### Computed mean nearest-neighbour distance and surface energy for a set of films that contain silicon

The following table holds results for 13 films that contain silicon, namely their mean nearest-neighbour distance and surface energy. These were computed with PET-OMAD-S in UPET 0.3.1.

```
crystal	crystal structure	film	mean nearest-neighbour distance (Å)	surface energy (J/m²)
SiGeO4(010)	Pc	14.1 Å	1.648	1.50
Si2GeN4(010)	P2_1/m	4.4 Å	1.697	2.66
NbSiC2(11-20)	R3m	6.4 Å	1.892	1.98
Si3GeC2(100)	I-4m2	9.8 Å	1.953	1.30
Si3C(11-20)	R3m	6.6 Å	1.982	1.04
Si4GeC(11-20)	P3m1	7.2 Å	2.137	0.94
Si4Ge4SnC(100)	Imm2	5.7 Å	2.239	0.95
SrCu2SiS4(100)	I-42m	9.2 Å	2.272	0.40
Pd2SiGe(100)	Pmn2_1	3.5 Å	2.332	1.29
Pt2SiGe(010)	P2_1/m	7.3 Å	2.396	1.50
Ti2AlSi3(010)	Amm2	3.6 Å	2.496	2.14
WSiGe(100)	I4mm	8.1 Å	2.592	2.44
SrSi2(11-20)	CdI2 type	9.9 Å	2.657	0.65
```

There is no clear connection here between the surface energy and the mean nearest-neighbour distance. The mean nearest-neighbour distance ranges from 1.648 Å for SiGeO4(010) to 2.657 Å for SrSi2(11-20).